**Shear modulus, longitudinal speed of sound and transverse speed of sound, calculated for crystals of space group R-3m**

We calculated shear modulus, longitudinal speed of sound and transverse speed of sound for 11 crystals of space group R-3m with PET-OMat-S, running UPET. The values follow.

\begin{tabular}{lrrr}
\hline
crystal & shear modulus (GPa) & longitudinal speed of sound (km/s) & transverse speed of sound (km/s) \\
\hline
ScAl2GaN4 & 147 & 9.2 & 5.488 \\
NbAlC2 & 130 & 8.5 & 4.823 \\
Y2Sc2InN5 & 109 & 7.4 & 4.348 \\
ZrMoN2 & 74 & 6.9 & 3.030 \\
TaNiSi4 & 63 & 5.8 & 3.117 \\
Ti3Co4Rh & 50 & 5.6 & 2.519 \\
NbMn & 26 & 5.3 & 1.796 \\
KAsS2 & 29 & 5.2 & 3.017 \\
Ta2W4Mo & 106 & 4.9 & 2.492 \\
Sn5Te3Se2 & 21 & 3.3 & 1.829 \\
RbBiTe2 & 14 & 2.8 & 1.584 \\
\hline
\end{tabular}

Where the longitudinal speed of sound is higher, the transverse speed of sound is mostly higher too. NbMn and Ta2W4Mo go against this tendency. The longitudinal speed of sound of NbMn is 5.3 km/s and that of Ta2W4Mo is 4.9 km/s, but the transverse speed of sound of NbMn, 1.796 km/s, is lower than that of Ta2W4Mo, 2.492 km/s. ScAl2GaN4 has the highest longitudinal speed of sound in the table, 9.2 km/s. The lowest belongs to RbBiTe2, with 2.8 km/s.